# Band gaps of crystals that contain silicon

The workflow computed band gaps for 8 crystals that contain silicon. It used LDA as the method and ABINIT 10.8.3 as the program. The results are collected in the following table. r2SCAN was used for an earlier relaxation of the crystal structures. The mean atomic mass is fixed by the composition. The calculations play no part in it. Measured band gaps are usually larger than those calculated with LDA.

| crystal | structure | mean atomic mass (u) | band gap (eV) |
|---|---|---|---|
| Si7Ge2Sn7 | P3m1 | 73.30 | 0.000 |
| Ta2MoSi6 | I4/mmm | 69.60 | 0.000 |
| SiGeO4 | P321 | 27.45 | 3.809 |
| Si2GeC5 | Cm | 23.61 | 1.200 |
| SiC | rock salt | 20.05 | 0.000 |
| SiO2 | P6_222 | 20.03 | 5.484 |
| SiO2 | rutile | 20.03 | 5.558 |
| SiCO4 | P321 | 17.35 | 5.749 |

- Consider the 4 crystals that contain oxygen. Their band gap averages 5.150 eV. The remaining crystals average 0.300 eV.
- As a rule, the mean atomic mass is lower in crystals whose band gap is larger.
- SiGeO4 and SiC are an example of an exception. Although the band gap of SiGeO4 is larger, at 3.809 eV against 0.000 eV, its mean atomic mass is higher, at 27.45 u against 20.05 u.